Results for hydrogen interstitials: maximum shift of a host atom, density of states near the Fermi level and defect formation energy

This memo covers 7 hydrogen interstitials. For each, maximum shift of a host atom, density of states near the Fermi level and defect formation energy were calculated with LDA, using CP2K 2026.2.

\begin{tabular}{lrrrrr}
\hline
crystal & crystal structure & defect & max. shift of a host atom (Å) & DOS within 0.4 eV of the Fermi level (states/eV per atom) & defect formation energy (eV) \\
\hline
Ge & diamond & H interstitial, cell of 33 atoms & 0.444 & 0.12 & 1.4 \\
ZrTe2 & CdI2 type & H interstitial, cell of 28 atoms & 0.295 & 0.33 & 0.2 \\
Ag4SnBi & F-43m & H interstitial, cell of 25 atoms & 0.276 & 0.30 & 0.2 \\
Al3Ga2 & Immm & H interstitial, cell of 36 atoms & 0.177 & 0.37 & 0.3 \\
SnTeS & P3m1 & H interstitial, cell of 25 atoms & 0.161 & 0.40 & 0.2 \\
Ti2Se3S & P3m1 & H interstitial, cell of 25 atoms & 0.078 & 0.34 & 0.4 \\
Ti5Ge3 & P6\_3/mcm & H interstitial, cell of 33 atoms & 0.010 & 0.74 & -0.9 \\
\hline
\end{tabular}

In most cases, a higher density of states near the Fermi level goes with a smaller maximum shift of a host atom. Compare the H interstitial in ZrTe2 and the H interstitial in Ag4SnBi. Density of states near the Fermi level: 0.33 states/eV per atom and 0.30 states/eV per atom. Maximum shift of a host atom: 0.295 Å and 0.276 Å. So the H interstitial in ZrTe2 has the higher density of states near the Fermi level but the larger maximum shift of a host atom. The maximum shift of a host atom of the H interstitial in Ge is the largest in the set (0.444 Å). The maximum shift of a host atom of the H interstitial in Ti5Ge3 is the smallest (0.010 Å).

All defects are neutral. Energies refer to exchange of atoms with the pure elements.